Here you will find 9 films that contain tellurium together with their electron affinity, ionisation energy and minimum direct gap. Every value comes from a WC calculation run in SIESTA. The structures used here were relaxed beforehand with PBEsol.

\begin{tabular}{lrrrrr}
\hline
crystal & crystal structure & film & electron affinity (eV) & ionisation energy (eV) & minimum direct gap (eV) \\
\hline
MgCdTe2(11-20) & P3m1 & 4.6 Å & 2.827 & 5.751 & 2.92 \\
MgCd4Te2Se3(11-20) & R3m & 6.6 Å & 3.748 & 5.548 & 1.80 \\
Cd3Te2Se(100) & Imm2 & 6.8 Å & 3.695 & 5.391 & 1.70 \\
Al2TeC(11-20) & R3m & 3.6 Å & 3.503 & 4.914 & 1.57 \\
GeSn2Te2Se(11-20) & P3m1 & 6.4 Å & 4.155 & 4.541 & 0.56 \\
In2TeC(11-20) & R3m & 5.9 Å & 4.199 & 4.534 & 0.42 \\
CaTe(001) & rock salt & 18.9 Å & 2.776 & 4.504 & 1.73 \\
InTe(101) & I4/mcm & 8.1 Å & 3.990 & 4.164 & 0.54 \\
SnPb2TeSe2(100) & Immm & 4.3 Å & 3.426 & 4.069 & 0.69 \\
\hline
\end{tabular}

On the whole, electron affinity and minimum direct gap move in opposite directions here: a larger electron affinity usually comes with a smaller minimum direct gap. One exception is MgCd4Te2Se3(11-20). Its electron affinity is larger than that of SnPb2TeSe2(100) (3.748 eV against 3.426 eV), yet its minimum direct gap is larger (1.80 eV against 0.69 eV). For MgCdTe2(11-20) and CaTe(001) the electron affinity is almost the same (2.827 eV versus 2.776 eV), yet the minimum direct gap of MgCdTe2(11-20) is 2.92 eV and that of CaTe(001) is 1.73 eV. The electron affinity spans from 2.776 eV for CaTe(001) up to 4.199 eV for In2TeC(11-20).